### Calculated maximum atomic spin moment and maximum gap near the Fermi level of point defects in crystals that contain sulfur

For 10 point defects in crystals that contain sulfur we calculated the maximum atomic spin moment and maximum gap near the Fermi level with PBEsol in Quantum ESPRESSO 7.5, and the results are in the table below.

```
crystal	crystal structure	defect	max. spin moment of an atom (μB)	max. gap near the Fermi level (eV)
ZnCdSeS	Pmm2	Mn-doped, +0.75% biaxial strain in the (100) plane, cell of 32 atoms	3.998	0.68
Mn2SeS	R-3m	Se-on-S antisite, cell of 28 atoms	3.916	0.23
MnS	R-3m	H interstitial, cell of 29 atoms	3.830	0.27
HfZnCu2S4	I-4	Co-doped, cell of 32 atoms	1.611	0.24
Sc2SO2	P6_3/mmc	25% Ti	0.608	1.24
CaS	rock salt	6.25% P	0.412	1.70
Al2CdS4	I-4	In-doped, cell of 35 atoms	0.189	2.10
Rb3InS3	C2/m	In vacancy, cell of 27 atoms	0.184	2.03
TiSnS4	I-4	Ga-doped, cell of 30 atoms	0.089	0.98
LiCSN	P6_3mc	Pb-doped, cell of 32 atoms	0.071	2.46
```

Of all crystals in the table, Pb-doped LiCSN has the largest maximum gap near the Fermi level (2.46 eV) and the Se-on-S antisite in Mn2SeS the smallest maximum gap near the Fermi level (0.23 eV). There is a rough trend that the maximum atomic spin moment is smaller where the maximum gap near the Fermi level is larger. Mn-doped ZnCdSeS and Co-doped HfZnCu2S4 go the other way. Although the maximum gap near the Fermi level of Mn-doped ZnCdSeS (0.68 eV) is larger than that of Co-doped HfZnCu2S4 (0.24 eV), the maximum atomic spin moment of Mn-doped ZnCdSeS (3.998 μB) is larger than that of Co-doped HfZnCu2S4 (1.611 μB).